Mean nearest-neighbour distances of crystals of two elements

We calculated the mean nearest-neighbour distances of 6 crystals of two elements at the PBE+D3(BJ)+SOC level with the unnamed plane-wave code. The values are listed in the table below. The mean atomic mass is fixed by the chemical formula and is therefore not a result of the calculations.

| crystal | structure | mean atomic mass (u) | mean nearest-neighbour distance (Å) |
|---|---|---|---|
| SiO2 | P4_2/mnm | 20.03 | 1.77 |
| GeO2 | P4_2/mnm | 34.88 | 1.89 |
| TiO2 | P4_2/mnm | 26.62 | 1.95 |
| SnO2 | P4_2/mnm | 50.24 | 2.08 |
| ZrO2 | P4_2/mnm | 41.07 | 2.11 |
| AgAu7 | Pmmm | 185.83 | 2.88 |

- Across the table, the mean nearest-neighbour distance is largest for AgAu7 (2.88 Å) and smallest for SiO2 (1.77 Å).
- On the whole, the mean nearest-neighbour distance tends to be larger where the mean atomic mass is higher.
- GeO2 and TiO2 provide a counterexample. The mean atomic mass of GeO2 is higher (34.88 u against 26.62 u), but the mean nearest-neighbour distance of GeO2 is smaller (1.89 Å against 1.95 Å).
- Replacing one element by the one below it in the same group raises the mean nearest-neighbour distance at every step: SiO2 1.77 Å, GeO2 1.89 Å, SnO2 2.08 Å.